Here are 10 crystals of space group P-62m that contain germanium with their volume per atom and lattice parameter c. The values come from PBEsol calculations run in CP2K 2026.2.

| crystal | volume per atom (Å³) | c (Å) |
|---|---|---|
| Ti3W3SiGe2 | 15.332 | 3.258 |
| Ti3Mo3SiGe2 | 15.326 | 3.258 |
| Ti3Ta3SiGe2 | 15.906 | 3.564 |
| Ti3Ni3SiGe2 | 13.416 | 3.656 |
| Zr3Ti3SiGe2 | 17.748 | 3.730 |
| HfRhGe | 16.221 | 3.916 |
| CaAuGe | 20.645 | 4.402 |
| CaAgGe | 21.240 | 4.423 |
| CaCdGe | 22.913 | 4.476 |
| CaInGe | 24.633 | 4.586 |

The largest volume per atom here belongs to CaInGe, at 24.633 Å³. The smallest volume per atom belongs to Ti3Ni3SiGe2, at 13.416 Å³. There is a general tendency for the volume per atom to be larger where the lattice parameter c is larger, with some exceptions. Ti3Ni3SiGe2 and Ti3W3SiGe2 go against it. The lattice parameter c of Ti3Ni3SiGe2 is larger than that of Ti3W3SiGe2 (3.656 Å and 3.258 Å), but the volume per atom of Ti3Ni3SiGe2 is smaller: 13.416 Å³ compared with 15.332 Å³. Split the table by whether the crystals contain calcium: the 4 that do average 22.358 Å³ in volume per atom, the others 15.658 Å³.